# Calculated maximum shift of a host atom, outward shift of the neighbours and defect formation energy of point defects in crystals that contain gallium

Calculated maximum shift of a host atom, outward shift of the neighbours and defect formation energy are tabulated for 12 point defects in crystals that contain gallium. Calculations were done with PET-OMAD-S in UPET 0.3.1.

```
crystal    crystal structure                                                                        defect  max. shift of a host atom (Å)  mean outward shift of neighbours (Å)  defect formation energy (eV)
Ga3Sb2As                Imm2                                                  As vacancy, cell of 29 atoms                            0.6                                 −0.23                           2.7
Li3GaIn                  R3m                    Li vacancy (next to 3 Ga, 4 In and 7 Li), cell of 34 atoms                            0.6                                 −0.13                           0.8
AlGaBiAs                 R3m                                           Ga-on-As antisite, cell of 28 atoms                            0.1                                 −0.07                           1.2
AlGa2N3               Cmc2_1                                     N vacancy (site 1 of 3), cell of 23 atoms                            0.1                                 −0.04                           3.2
Sc2GaN3                 Immm                                           Ga-on-Sc antisite, cell of 30 atoms                            0.0                                 −0.03                           3.9
LiGa2Ir               I4/mmm  Ir-on-Li antisite, +1.5% biaxial strain in the (001) plane, cell of 32 atoms                            0.0                                  0.00                           0.1
Al11Ga                  Amm2                             Ga-on-Al antisite (site 8 of 8), cell of 36 atoms                            0.0                                  0.01                           0.0
Al2Ga                   C2/m                   Ga-on-Al antisite (next to 6 Al and 6 Ga), cell of 36 atoms                            0.0                                  0.01                           0.1
BaZnGaPt                 R3m                                           Ga-on-Pt antisite, cell of 32 atoms                            0.1                                  0.01                           1.1
Ga4B2SbP5               P3m1                               P-on-B antisite (site 2 of 2), cell of 36 atoms                            0.3                                  0.05                           0.5
Ga3As2P                I-4m2                                            As-on-P antisite, cell of 30 atoms                            0.1                                  0.07                           0.2
GaIn               CsCl type                                           In-on-Ga antisite, cell of 32 atoms                            0.1                                  0.08                          −0.1
```

The defect formation energy ranges from −0.1 eV for the In-on-Ga antisite in GaIn to 3.9 eV for the Ga-on-Sc antisite in Sc2GaN3. Where the defect formation energy is higher, the outward shift of the neighbours is usually smaller. The trend is not followed by the Ga-on-Sc antisite in Sc2GaN3 and the Li vacancy in Li3GaIn. The defect formation energy of the Ga-on-Sc antisite in Sc2GaN3 is higher (3.9 eV, against 0.8 eV for the Li vacancy in Li3GaIn), while the outward shift of the neighbours of the Ga-on-Sc antisite in Sc2GaN3, at −0.03 Å, is larger than the −0.13 Å of the Li vacancy in Li3GaIn. Another exception is given by the As-on-P antisite in Ga3As2P and the Ga-on-Al antisite in Al11Ga. The defect formation energy of the As-on-P antisite in Ga3As2P is higher, at 0.2 eV against 0.0 eV, but its outward shift of the neighbours of 0.07 Å is larger than that of the Ga-on-Al antisite in Al11Ga, which is 0.01 Å.